Layer spacing and effective electron mass in sheets that contain selenium

The following table gives layer spacing and effective electron mass for 9 sheets that contain selenium. Each value is a calculated one. The method is r2SCAN+D3(BJ), and the program is VASP 6.6.1.

```
crystal          form  layer spacing (Å)  electron mass (mₑ)
HfSn2SeS5    2 layers             6.0486               1.051
Sb4Te4SeS    2 layers            10.0798               0.131
W2TeSe2S     2 layers             6.7259               0.432
Ga3InSe4     2 layers             8.1818               0.161
In2TeSe      3 layers             8.6735               0.158
Sb4Te5Se     3 layers            10.2867               0.104
BiSb3Te4Se2  2 layers            10.2098               0.103
GaIn3Se4     2 layers             8.3515               0.173
MoSe2        3 layers             6.4616               0.634
```

The effective electron mass ranges from 0.103 mₑ for BiSb3Te4Se2 to 1.051 mₑ for HfSn2SeS5. The effective electron mass and the layer spacing tend to move in opposite directions. A larger effective electron mass usually goes with a smaller layer spacing. An exception is Sb4Te5Se. Its effective electron mass of 0.104 mₑ is larger than the 0.103 mₑ of BiSb3Te4Se2. Its layer spacing of 10.2867 Å is larger than the 10.2098 Å of BiSb3Te4Se2. The 3 crystals that contain antimony have a mean effective electron mass of 0.113 mₑ. The others have a mean of 0.435 mₑ.